Listed are 6 crystals that contain silicon. For each, effective hole mass, effective electron mass and minimum direct gap were calculated with WC, using GPAW. The calculations use structures previously relaxed with PBE.

| crystal | structure | hole mass (mₑ) | electron mass (mₑ) | minimum direct gap (eV) |
|---|---|---|---|---|
| HfSiC2 | P6_3mc | 0.37 | 0.30 | 1.02 |
| TiSiC2 | P3m1 | 0.69 | 0.91 | 1.31 |
| HfSi2GeO8 | P2/m | 1.55 | 0.56 | 1.84 |
| ZrSi2GeO8 | P2/m | 1.60 | 0.66 | 1.39 |
| MgSiO3 | R3c | 1.79 | 0.43 | 5.12 |
| TiSiO4 | P-42_1m | 1.92 | 2.07 | 1.56 |

The largest minimum direct gap in the table is that of MgSiO3 (5.12 eV), the smallest that of HfSiC2 (1.02 eV). A larger effective hole mass mostly goes with a larger minimum direct gap. ZrSi2GeO8 and HfSi2GeO8 do not follow this tendency. The effective hole mass of ZrSi2GeO8 is larger (1.60 mₑ vs. 1.55 mₑ), yet its minimum direct gap is smaller than that of HfSi2GeO8 (1.39 eV vs. 1.84 eV).